The table collects WC results from FLEUR MaX-R8.1 for the band gaps of 9 crystals that contain iodine. We use crystal structures that were previously relaxed with PBEsol. Only the mean atomic mass derives from the formula itself, not from the calculations. The results do not reveal which of these crystals can be produced. Several of them remain purely theoretical.

```
crystal	mean atomic mass (u)	band gap (eV)
CsRbSnI6 (F-43m)	122.1	0.0
Mg2AsI (R3m)	62.6	0.7
Cs2YAgI6 (Fm-3m)	122.4	2.4
RbI (rock salt)	106.2	3.8
CuI (zinc blende)	95.2	1.1
LiI (wurtzite)	66.9	4.3
Cu4I3Cl (P-43m)	83.8	0.9
CsSnIBrCl (Pmmm)	98.8	1.3
La6In8ICl (I4/m)	119.6	0.0
```

No consistent trend links the band gap to the mean atomic mass among the crystals listed.